The table below lists change in volume per atom, distance to the site's neighbours and gap between filled and empty levels for 10 scandium-doped crystals, all calculated with PBE in VASP 6.6.1.

```
crystal     crystal structure                                                                defect  change in volume (%)  mean distance to neighbours (Å)  gap between filled and empty levels (eV)
CaF2                   I4/mmm     Sc-doped, +1% biaxial strain in the (001) plane, cell of 24 atoms                −1.027                            2.352                                      0.06
Al2GaInN4                 R3m                                            Sc-doped, cell of 32 atoms                −0.851                            2.062                                      1.57
Ti2Pt2SiGe                R3m  Sc-doped, −0.8% biaxial strain in the (0001) plane, cell of 24 atoms                 1.056                            2.852                                      0.00
Al3InN4                    Pm                                            Sc-doped, cell of 32 atoms                −0.671                            2.071                                      2.60
CuInS2                  I-42d                                            Sc-doped, cell of 32 atoms                −0.417                            2.478                                      0.23
Al5GaP3N3                  Cm                                            Sc-doped, cell of 36 atoms                 1.530                            2.153                                      0.34
GaAlN2                   P3m1                                            Sc-doped, cell of 48 atoms                 1.448                            2.056                                      2.50
LaYO3                   P-3m1                                            Sc-doped, cell of 30 atoms                −1.315                            2.511                                      3.81
HfZn2O4                spinel                                            Sc-doped, cell of 28 atoms                −0.445                            2.011                                      0.00
HfO2                 I4_1/amd                                            Sc-doped, cell of 30 atoms                 0.255                            2.125                                      0.00
```

Sc-doped Ti2Pt2SiGe has the largest distance to the site's neighbours here (2.852 Å), and Sc-doped HfZn2O4 the smallest (2.011 Å). There's no obvious connection between distance to the site's neighbours and change in volume per atom in these numbers.

The 4 crystals that contain aluminium have a mean distance to the site's neighbours of 2.086 Å, the others one of 2.388 Å. Take Sc-doped Al5GaP3N3 and Sc-doped HfO2: almost equal in distance to the site's neighbours, at 2.153 Å and 2.125 Å, but clearly apart in change in volume per atom, at 1.530 % and 0.255 %.